The density of states near the Fermi level and distance to the site's neighbours of 6 point defects in crystals that contain gallium were calculated with PBEsol in GPAW 26.7.0 and are gathered in the table that follows.

| crystal | crystal structure | defect | DOS within 0.4 eV of the Fermi level (states/eV per atom) | mean distance to neighbours (Å) |
|---|---|---|---|---|
| Ga2InSbAs2 | P3m1 | 12.5% Cd | 0.1 | 2.6745 |
| Ga2SbAs | R3m | Sn-doped, cell of 28 atoms | 0.1 | 2.5780 |
| Li2GaRh | F-43m | Ir-doped, cell of 32 atoms | 0.3 | 2.5751 |
| Sr2Al2GaGe | Pmm2 | Pb-doped, cell of 24 atoms | 0.4 | 2.6629 |
| Be4GaRe | F-43m | Al-doped, cell of 24 atoms | 0.5 | 2.5906 |
| Cr3Ga | Pm-3n | 12.5% Hg | 0.7 | 2.6221 |

Across these crystals, knowing the density of states near the Fermi level says little about the distance to the site's neighbours.